The following table reports calculated maximum gap near the Fermi level, defect formation energy and maximum shift of a host atom for 10 point defects in crystals that contain silicon, obtained with LDA in CP2K 2026.2.

```
crystal    crystal structure                                             defect  max. gap near the Fermi level (eV)  defect formation energy (eV)  max. shift of a host atom (Å)
SiC                   P6_3mc   C-on-Si antisite (site 1 of 3), cell of 48 atoms                               1.548                          3.25                          0.221
Si7Ge                    R3m         Si vacancy (site 2 of 7), cell of 31 atoms                               0.326                          3.07                          0.808
Si5Ge                  I-4m2                  Ge interstitial, cell of 31 atoms                               0.446                          3.86                          0.149
SiO2                      C2          O vacancy (site 3 of 5), cell of 23 atoms                               5.247                          5.76                          0.475
Si3Sn                     R3  Si-on-Sn antisite (site 3 of 3), cell of 24 atoms                               0.260                          0.41                          0.162
Si3Ge3N8                R-3m                Si-on-Ge antisite, cell of 28 atoms                               1.822                         -2.62                          0.061
Si                     I-43m                   F interstitial, cell of 47 atoms                               0.740                         -2.49                          0.772
La3AgSiS7               P6_3                  La interstitial, cell of 25 atoms                               0.592                          1.32                          1.107
SnSiO4              I4_1/amd                Si-on-Sn antisite, cell of 36 atoms                               1.992                         -0.47                          0.349
SiSe2                   Ibam                  Se interstitial, cell of 49 atoms                               1.366                          1.30                          1.175
```

The maximum shift of a host atom does not follow the maximum gap near the Fermi level in any clear way across the table. Among the crystals considered, the O vacancy in SiO2 has the largest maximum gap near the Fermi level (5.247 eV), whereas the Si-on-Sn antisite in Si3Sn has the smallest maximum gap near the Fermi level (0.260 eV).

The defects are neutral, and their energies refer to atoms exchanged with the pure elements.